## Crystals of space group I4/mmm: mean nearest-neighbour distance and density

The data set covers 17 crystals of space group I4/mmm. Their mean nearest-neighbour distance and density are computed values, from r2SCAN calculations run in VASP. The column giving mean atomic mass is obtained from each formula and is not an outcome of the calculations.

| crystal | mean nearest-neighbour distance (Å) | density (g/cm³) | mean atomic mass (u) |
|---|---|---|---|
| Ir | 2.65 | 21.6 | 192 |
| Ag3Pt4 | 2.79 | 16.3 | 158 |
| ZnPb2TeSe2 | 2.82 | 7.7 | 128 |
| Cs2Cd2I5Br | 3.17 | 4.8 | 121 |
| Ga4Pt | 2.55 | 8.6 | 95 |
| AlIn3 | 3.18 | 6.4 | 93 |
| BaCu2Se2 | 2.68 | 6.5 | 84 |
| Ba3Tl2O6 | 2.30 | 7.5 | 83 |
| Ta2NbC3 | 2.22 | 12.1 | 82 |
| CaPd2Ge2 | 2.66 | 7.0 | 80 |
| TiGe2 | 2.75 | 6.7 | 64 |
| BaCu2O2 | 2.33 | 7.2 | 59 |
| V7Ru | 2.55 | 7.2 | 57 |
| Na2HgO2 | 2.12 | 6.1 | 56 |
| Sr3Mo2O7 | 2.13 | 5.8 | 47 |
| Zr2TiO6 | 2.16 | 5.8 | 36 |
| TiH2 | 1.91 | 3.9 | 17 |

On the whole, mean atomic mass and mean nearest-neighbour distance rise together: where the mean atomic mass is higher, the mean nearest-neighbour distance tends to be larger as well. One counter-example is Ir, whose mean atomic mass of 192 u is higher than the 93 u of AlIn3. Even so, its mean nearest-neighbour distance is smaller, at 2.65 Å compared with 3.18 Å. The values of mean nearest-neighbour distance span from 1.91 Å (TiH2) up to 3.18 Å (AlIn3).